Calculated ionisation energy and electron affinity are given for 11 sheets that contain molybdenum. The calculations were done with r2SCAN in GPAW 26.7.0. Relaxation of the structures was done beforehand, with PBEsol.

```
crystal,ionisation energy (eV),electron affinity (eV)
MoTe2,4.998,3.72
MoSe2,5.513,3.85
Mo3Se2S4,5.889,4.06
WMo2S6,6.065,4.23
NbReMo2S8,6.070,4.38
MoS2,6.146,4.24
ZrMoS4,6.306,6.27
HfMoS4,6.374,6.34
WMoO4,6.791,5.50
MoO2,6.939,5.84
ZrMo2O8,9.196,5.52
```

The ionisation energy ranges from 4.998 eV for MoTe2 to 9.196 eV for ZrMo2O8. Crystals with a larger electron affinity mostly have a higher ionisation energy as well. This is a tendency, not a strict rule. One exception is HfMoS4 compared with ZrMo2O8: HfMoS4 has the larger electron affinity of the two (6.34 eV against 5.52 eV), yet its ionisation energy is lower (6.374 eV against 9.196 eV). ZrMoS4 and WMoO4 also go against the tendency. ZrMoS4 has the larger electron affinity (6.27 eV against 5.50 eV). Yet its ionisation energy is lower than that of WMoO4: 6.306 eV against 6.791 eV. For WMoO4, the electron affinity is 5.50 eV, and for ZrMo2O8, 5.52 eV. These are nearly the same. The ionisation energy values, 6.791 eV and 9.196 eV, are not.